The net spin moment per atom and density of states near the Fermi level in the following table are calculated values. They were obtained with PBE in GPAW with local orbitals for 8 single layers.

| crystal | net moment per atom (μB) | DOS within 0.2 eV of the Fermi level (states/eV per atom) |
|---|---|---|
| VSn2Se6 | 0.11 | 0.496 |
| Hf2VSe6 | 0.13 | 0.529 |
| VMoTe2Se2 | 0.14 | 0.569 |
| VSnSe4 | 0.15 | 0.494 |
| ZrVSe4 | 0.19 | 0.524 |
| MnAlGaS4 | 0.64 | 0.245 |
| MnGaBiTe4 | 0.65 | 0.360 |
| MnInBiTe4 | 0.71 | 0.227 |

On the whole, the net spin moment per atom falls as the density of states near the Fermi level rises: where the density of states near the Fermi level is higher, the net spin moment per atom is mostly smaller. Not every pair fits. Take VMoTe2Se2 (density of states near the Fermi level 0.569 states/eV per atom, net spin moment per atom 0.14 μB) and VSn2Se6 (density of states near the Fermi level 0.496 states/eV per atom, net spin moment per atom 0.11 μB): VMoTe2Se2 has the higher density of states near the Fermi level, yet its net spin moment per atom is larger. With 0.71 μB, the net spin moment per atom of MnInBiTe4 is the largest in this table. The net spin moment per atom of VSn2Se6, 0.11 μB, is the smallest.